Values of volume per atom, density and lattice parameter c for 9 crystals of space group I422 are given below. They were calculated with SIESTA at the WC level.

```
crystal  volume per atom (Å³)  density (g/cm³)  c (Å)
In4CuAu                20.717             9.62  5.359
In4CuPd                19.813             8.79  5.373
In4NiCu                18.562             8.67  5.248
In4CuAg                20.735             8.42  5.365
Al4CuPt                15.447             6.57  4.948
Na4MgAu                27.734             3.13  5.461
Na4MgAg                28.912             2.15  5.622
Na4MgCd                30.670             2.06  5.921
Na4MgCu                27.532             1.81  5.418
```

Where the density is higher, the volume per atom is mostly smaller. In4CuAu and Al4CuPt go against this tendency. In4CuAu has the higher density of the two (9.62 g/cm³ against 6.57 g/cm³). Yet its volume per atom is larger: 20.717 Å³ against 15.447 Å³. Density equals mean atomic mass over volume per atom. For In4CuAu the volume is larger, but the mean mass is also larger: 120.0 u compared with 61.1 u for Al4CuPt. The mass wins, so In4CuAu is denser. In4CuAu and Na4MgCu mark the two ends of the density range. The value is 9.62 g/cm³ for In4CuAu and 1.81 g/cm³ for Na4MgCu.